For 16 crystals of space group C2/c that contain oxygen I calculated the maximum atomic spin moments with r2SCAN, using VASP 6.6.1, and the following table sets out the results. I should add that the structures themselves were relaxed earlier with PBE+U, not with the method used for these values. The column with the mean atomic mass needs no calculation, since the formula already fixes it.

| crystal | mean atomic mass (u) | max. spin moment of an atom (μB) |
|---|---|---|
| Nb2CrCu2O8 | 37.9 | 2.88 |
| LiMn3Zn2O8 | 30.8 | 3.71 |
| Mg2Nb2CoO8 | 32.4 | 2.69 |
| MnAgSi2O6 | 31.5 | 3.82 |
| Ni2Te3O8 | 48.3 | 1.68 |
| MgVCrO4 | 27.3 | 2.84 |
| Ba2FeO3 | 63.1 | 3.43 |
| Cs2Mn2ZnO4 | 56.1 | 4.38 |
| Ni2Se3O8 | 37.1 | 1.69 |
| LiVGaO4 | 27.4 | 0.98 |
| Sr3ScVO6 | 41.3 | 1.73 |
| SrCr4O7 | 34.0 | 2.94 |
| Li2MnFeO4 | 23.6 | 4.08 |
| FeB2O4 | 20.2 | 3.69 |
| NiAgW2O8 | 55.2 | 1.69 |
| Sr3CoIrO6 | 55.5 | 2.71 |

Here mean atomic mass and maximum atomic spin moment do not follow each other in any obvious way. Splitting the table into the 4 crystals that contain manganese and the rest, I find mean values of maximum atomic spin moment of 4.00 μB and 2.41 μB. At one end of the range in maximum atomic spin moment stands Cs2Mn2ZnO4 with 4.38 μB, at the other LiVGaO4 with 0.98 μB. For MgVCrO4 and LiVGaO4 the mean atomic mass is nearly the same, 27.3 u and 27.4 u, whereas the maximum atomic spin moment is clearly different, 2.84 μB and 0.98 μB.